## Table of Fermi velocity, density of states near the Fermi level and mean nearest-neighbour distance for crystals of space group P4/mmm

For 11 crystals of space group P4/mmm, the Fermi velocity, density of states near the Fermi level and mean nearest-neighbour distance were calculated with r2SCAN. The program used was the unnamed code. The table below shows the results. The mean atomic mass in the table is not a result of the calculations. It follows directly from the chemical formula.

```
crystal,mean Fermi velocity (×10⁵ m/s),DOS within 0.2 eV of the Fermi level (states/eV per atom),mean nearest-neighbour distance (Å),mean atomic mass (u)
LiNiCu2,5.0,0.472,2.49,48.18
NbCoSi2,2.8,0.650,2.61,52.00
Ti2NiMo,3.2,0.887,2.66,62.59
Ti2CuMo,3.4,0.938,2.69,63.81
TiAlRh2,3.1,0.782,2.63,70.17
TaMoC2,7.1,0.450,2.21,75.23
Nb2CoCu,4.3,0.494,2.68,77.07
TiAg3,4.1,0.755,2.85,92.87
RhMo,7.6,0.489,2.73,99.43
Ni2AuSn,4.1,0.560,2.68,108.27
La2GaIn,4.0,0.509,3.32,115.59
```

The Fermi velocity and the density of states near the Fermi level tend to move in opposite directions: a higher Fermi velocity usually goes with a lower density of states near the Fermi level. Compare Ti2CuMo and NbCoSi2. Ti2CuMo has the higher Fermi velocity, 3.4 ×10⁵ m/s against 2.8 ×10⁵ m/s. Its density of states near the Fermi level, however, is higher: 0.938 states/eV per atom against 0.650 states/eV per atom. For the 4 crystals that contain titanium, the mean density of states near the Fermi level is 0.841 states/eV per atom, compared with 0.518 states/eV per atom for the others.